The data cover 14 crystals that contain bismuth. For each one the table gives the elastic constant C33, mean nearest-neighbour distance and shear modulus. We calculated them with PET-MAD-S 1.6+D3(BJ), using UPET.

```
crystal           C33 (GPa)  mean nearest-neighbour distance (Å)  shear modulus (GPa)
Li2VBiO6 (R3)         230.0                                 1.88                   62
Li2BiSbO6 (R3)        239.3                                 1.97                   88
CaAlBiO (P6_3mc)       89.3                                 2.16                   33
LiBiF4 (R-3m)          46.4                                 2.19                   20
Al3GaBiAs3 (R3m)      129.0                                 2.48                   34
Li3BiSe3 (R3c)         42.5                                 2.54                   16
ZnHgBiI (P3m1)         60.1                                 2.73                   12
Bi3SbS6 (R3m)          44.7                                 2.75                   22
Li3BiTe3 (R3c)         30.5                                 2.75                   10
ScBiTeSe2 (R3m)        59.0                                 2.82                   26
Bi3SbSe6 (R3m)         44.9                                 2.87                   20
ScBiTe2Se (R3m)        55.5                                 2.90                   25
Bi4Te3Se3 (R-3m)       39.3                                 2.99                   18
BiSbTe3 (R3m)          36.6                                 3.06                   16
```

Among these crystals, the shear modulus of Li2BiSbO6 is highest, at 88 GPa. The shear modulus of Li3BiTe3 is lowest, at 10 GPa. Sorting by shear modulus roughly sorts by elastic constant C33 too. Crystals with a higher shear modulus mostly have a higher elastic constant C33. One exception is Bi3SbS6. It has a higher shear modulus than ZnHgBiI (22 GPa against 12 GPa), but its elastic constant C33 is lower (44.7 GPa against 60.1 GPa). Mean shear modulus: 61 GPa for the 3 crystals that contain oxygen, 20 GPa for the others.